This table holds 8 films with (010) faces. The ionisation energy, mean nearest-neighbour distance and minimum direct gap shown for each were calculated with PBEsol in VASP 6.6.1.

```
crystal        crystal structure    film  ionisation energy (eV)  mean nearest-neighbour distance (Å)  minimum direct gap (eV)
Au2O3(010)                  Fdd2  12.8 Å                    6.54                                1.971                      0.3
In3Sb2As(010)               Imm2   6.8 Å                    4.76                                2.719                      0.7
Ga2AsN(010)                   Cm  10.7 Å                    5.32                                2.047                      1.4
Cd3TeSeS(010)                 Cm   8.7 Å                    5.65                                2.554                      1.5
Al4SbAs3(010)                 Cm   4.1 Å                    5.51                                2.433                      1.9
ScAlN2(010)                   Cm  10.2 Å                    3.99                                1.910                      2.0
HfO2(010)               P2_12_12   5.1 Å                    3.98                                1.962                      2.2
TiO2(010)                 P2_1/c   4.9 Å                    6.69                                1.804                      2.9
```

I see a tendency for mean nearest-neighbour distance and minimum direct gap to move in opposite directions, with some exceptions. There are exceptions, such as Cd3TeSeS(010) and Au2O3(010): Cd3TeSeS(010) has the larger mean nearest-neighbour distance (2.554 Å against 1.971 Å), yet its minimum direct gap is larger (1.5 eV against 0.3 eV). The mean nearest-neighbour distance ranges from 1.804 Å for TiO2(010) up to 2.719 Å for In3Sb2As(010). A similar mean nearest-neighbour distance does not guarantee a similar minimum direct gap. For Au2O3(010) I get 1.971 Å and 0.3 eV, for HfO2(010) 1.962 Å and 2.2 eV.